Calculated volume per atom, formation energy and density of states near the Fermi level of crystals that contain lead

We consider 7 crystals that contain lead. Their volume per atom, formation energy and density of states near the Fermi level, given in the table, are results of rev-vdW-DF2 calculations carried out in CP2K 2026.2. The column of mean atomic masses is derived from the formulas and not from the calculations.

| crystal | structure | volume per atom (Å³) | formation energy (eV/atom) | mean atomic mass (u) | DOS within 0.2 eV of the Fermi level (states/eV per atom) |
|---|---|---|---|---|---|
| Ir3Pb | Cu3Au type | 16.630 | 0.681 | 196.0 | 1.46 |
| RuPbN2 | R3m | 16.303 | 0.545 | 84.1 | 0.75 |
| AuSn2Pb2 | Ccc2 | 29.230 | −0.018 | 169.8 | 0.53 |
| SiSnPbC | R3m | 20.733 | 0.226 | 91.5 | 0.38 |
| PbC3 | P-4m2 | 12.190 | 1.637 | 60.8 | 0.37 |
| Ca2GaPb | Amm2 | 29.379 | −0.506 | 89.3 | 0.35 |
| GePb5C4 | R3m | 22.396 | 1.295 | 115.7 | 0.19 |

On the whole, crystals with a higher formation energy have a smaller volume per atom. Consider, as a counterexample, GePb5C4 and RuPbN2. The formation energy is 1.295 eV/atom for GePb5C4 and 0.545 eV/atom for RuPbN2, whereas the volume per atom is 22.396 Å³ and 16.303 Å³, so the volume per atom of GePb5C4 is larger despite its higher formation energy. The largest volume per atom in the table belongs to Ca2GaPb (29.379 Å³), the smallest to PbC3 (12.190 Å³).